# Calculated maximum shift of a host atom and outward shift of the neighbours of point defects in crystals that contain arsenic

Below are 14 point defects in crystals that contain arsenic with their maximum shift of a host atom and outward shift of the neighbours. All values come from CHGNet 0.3.0 calculations run in the chgnet package.

\begin{tabular}{lrrrr}
\hline
crystal & crystal structure & defect & max. shift of a host atom (Å) & mean outward shift of neighbours (Å) \\
\hline
GaIn4As5 & R3m & As-on-In antisite (site 1 of 4), cell of 30 atoms & 0.1 & -0.07 \\
Ga6AsP5 & P3m1 & P vacancy (site 2 of 5), cell of 35 atoms & 0.1 & 0.09 \\
AlIn2As3 & P3m1 & As-on-In antisite (site 2 of 2), cell of 24 atoms & 0.1 & -0.08 \\
Ga4SbAs3 & R3m & As-on-Sb antisite, cell of 32 atoms & 0.2 & -0.11 \\
Al4GaAsP4 & R3m & Ga-on-As antisite, cell of 70 atoms & 0.2 & 0.11 \\
In2SbAs & P-4m2 & Sb vacancy, +2\% biaxial strain in the (001) plane, cell of 31 atoms & 0.2 & -0.21 \\
Al5SbAs3P & Imm2 & As vacancy (site 2 of 3), cell of 29 atoms & 0.2 & 0.07 \\
Al8As5P3 & Pm & Al-on-As antisite (site 3 of 5), cell of 32 atoms & 0.2 & 0.17 \\
In4Sb2AsP & Pmm2 & Sb vacancy (site 2 of 2), cell of 31 atoms & 0.3 & -0.15 \\
Li2Fe2AsP & P4mm & Li-on-P antisite, cell of 24 atoms & 0.3 & 0.01 \\
Al3As2P & P3m1 & Al vacancy (site 1 of 6), cell of 35 atoms & 0.4 & -0.15 \\
AlGa2As2P & Pm & Ga vacancy (site 2 of 4), cell of 23 atoms & 0.4 & -0.31 \\
Al6As5P & Pm & Al vacancy (site 2 of 6), cell of 23 atoms & 0.4 & -0.19 \\
TiAsCl & – & Ti-on-Cl antisite, sheet, cell of 36 atoms & 0.8 & 0.74 \\
\hline
\end{tabular}

We see no clear link between the outward shift of the neighbours and the maximum shift of a host atom among these crystals. At the two ends of the outward shift of the neighbours range are the Ti-on-Cl antisite in TiAsCl, with 0.74 Å, and the Ga vacancy in AlGa2As2P, with −0.31 Å.